Calculated density, band gap and mean nearest-neighbour distance of crystals of two elements

Values of density, band gap and mean nearest-neighbour distance for 10 crystals of two elements are given below. They were calculated with CP2K at the revPBE+D3(BJ) level.

| crystal | structure | density (g/cm³) | band gap (eV) | mean nearest-neighbour distance (Å) |
|---|---|---|---|---|
| Rb2S | antifluorite | 2.85 | 2.21 | 3.37 |
| In2Se3 | R-3m | 6.32 | 0.00 | 2.72 |
| LiBr | rock salt | 3.77 | 5.42 | 2.67 |
| GaSb | zinc blende | 5.58 | 0.17 | 2.65 |
| CdS | wurtzite | 4.80 | 1.32 | 2.53 |
| ZnF2 | fluorite | 5.26 | 3.42 | 2.20 |
| Sn3N4 | Fd-3m | 7.30 | 0.47 | 2.13 |
| LuB2 | P6/mmm | 10.15 | 0.00 | 2.09 |
| SnO2 | Imma | 3.88 | 1.65 | 1.98 |
| GeO2 | I-42d | 3.74 | 3.67 | 1.77 |

The density and the band gap tend to move in opposite directions in this table. LiBr and Rb2S go against this tendency. LiBr has the higher density of the two (3.77 g/cm³ against 2.85 g/cm³). Yet its band gap is larger: 5.42 eV against 2.21 eV.